Defect formation energy and density of states near the Fermi level for a set of point defects in crystals that contain aluminium

The table below lists the defect formation energy and density of states near the Fermi level of 9 point defects in crystals that contain aluminium, calculated with PBE in VASP 6.6.1.

| crystal | crystal structure | defect | defect formation energy (eV) | DOS within 0.4 eV of the Fermi level (states/eV per atom) |
|---|---|---|---|---|
| TaAl3 | I4/mmm | Al vacancy (site 1 of 2), cell of 35 atoms | 1.5 | 0.28 |
| Al7Cu | Cmmm | Cu-on-Al antisite (next to 11 Al and 1 Cu), cell of 32 atoms | -0.3 | 0.38 |
| Al6CoNi3Ru2 | Cmmm | Al-on-Ni antisite (8-fold site), cell of 36 atoms | 1.4 | 0.45 |
| LaY3Al8 | P-4m2 | La-on-Y antisite (next to 12 Al, 2 La and 2 Y), cell of 24 atoms | 0.1 | 0.52 |
| AlIr | P3m1 | Ir vacancy (site 1 of 4), −3% biaxial strain in the (0001) plane, cell of 31 atoms | 1.2 | 0.53 |
| AlPtMo6 | Pm-3 | Pt-on-Al antisite, cell of 32 atoms | 0.7 | 0.78 |
| NbAlCo2 | P4/mmm | Al-on-Nb antisite, cell of 32 atoms | -0.3 | 0.78 |
| Al2Fe3Mo3C2 | P-4m2 | Al-on-Mo antisite (site 1 of 2), cell of 30 atoms | 0.1 | 0.78 |
| TiAl | P4/mmm | Ti vacancy, cell of 31 atoms | 2.0 | 0.92 |

Within this table, defect formation energy cannot be predicted from density of states near the Fermi level in any evident way. The highest density of states near the Fermi level in the table is found for the Ti vacancy in TiAl (0.92 states/eV per atom), and the lowest density of states near the Fermi level for the Al vacancy in TaAl3 (0.28 states/eV per atom).